### Mean nearest-neighbour distance, Fermi velocity and density of crystals that contain tin

The table lists mean nearest-neighbour distance, Fermi velocity and density for 6 crystals that contain tin, calculated with PBE+D3(BJ) in the unnamed code.

<table>
<tr><th>crystal</th><th>structure</th><th>mean nearest-neighbour distance (Å)</th><th>mean Fermi velocity (×10⁵ m/s)</th><th>density (g/cm³)</th></tr>
<tr><td>SnTeSe</td><td>R3m</td><td>2.93</td><td>6.66</td><td>6.6</td></tr>
<tr><td>SnTeS</td><td>R3m</td><td>2.82</td><td>6.47</td><td>6.0</td></tr>
<tr><td>HfSnPbC</td><td>Pmm2</td><td>2.37</td><td>5.06</td><td>9.2</td></tr>
<tr><td>SnSbCl</td><td>P3m1</td><td>2.93</td><td>3.17</td><td>5.1</td></tr>
<tr><td>PtSn2</td><td>P-3m1</td><td>2.71</td><td>9.52</td><td>10.6</td></tr>
<tr><td>SiSnSb2</td><td>R3m</td><td>2.66</td><td>4.03</td><td>4.7</td></tr>
</table>

Fermi velocity and density tend to rise together. SnTeSe is an exception: its Fermi velocity is higher than that of HfSnPbC (6.66 ×10⁵ m/s against 5.06 ×10⁵ m/s), yet its density is lower (6.6 g/cm³ against 9.2 g/cm³).